This table gives calculated values, not measured ones: the minimum direct gap and effective hole mass of 19 crystals of three elements, obtained with PBE in CP2K. The mean atomic mass column derives from the formula of each crystal, not from the calculations.

```
crystal	structure	mean atomic mass (u)	minimum direct gap (eV)	hole mass (mₑ)
Hf3N2O3	Cmcm	76.44	3.56	1.0
ZrNiGe	half-Heusler	74.18	1.00	0.6
La3LuO6	Pm	68.77	4.09	2.2
Ba4CaO5	I4/mmm	66.94	2.20	1.1
AlIn5P6	P3m1	65.58	0.68	0.1
Ga3InP4	Cm	55.99	0.90	0.2
ScIn2N3	Cmc2_1	52.77	1.65	1.4
Al5Sb2P3	R3m	47.14	0.41	0.3
ScInN2	P-3m1	46.95	1.15	0.4
Al4As3P	Amm2	45.46	1.57	0.3
YNbO4	I4_1md	40.97	2.91	2.0
InBN2	Cm	38.41	0.83	0.4
Mg4HfN4	P-43m	36.86	2.46	1.2
Sc4InN5	R3m	36.47	1.80	0.6
LiCuCl2	R-3m	35.35	1.51	2.1
Sc5InN6	P2/m	35.30	0.54	0.4
Al4AsP3	Amm2	34.47	1.53	0.3
Sc7InN8	P2/m	33.85	0.40	0.4
Si6PbC7	I-4m2	32.84	1.04	0.8
```

Crystals with a larger minimum direct gap mostly have a larger effective hole mass as well. The tendency does not hold between Hf3N2O3 and LiCuCl2: the minimum direct gap is 3.56 eV for Hf3N2O3 and 1.51 eV for LiCuCl2, but the effective hole mass is 1.0 mₑ for Hf3N2O3 and 2.1 mₑ for LiCuCl2, so Hf3N2O3 has the smaller effective hole mass.

Another exception involves Ga3InP4 and Sc7InN8. The minimum direct gap of Ga3InP4 is larger than that of Sc7InN8, at 0.90 eV versus 0.40 eV, but its effective hole mass of 0.2 mₑ is smaller than the 0.4 mₑ of Sc7InN8. Averaged over the 4 crystals that contain oxygen, the minimum direct gap is 3.19 eV, compared with 1.16 eV for the rest.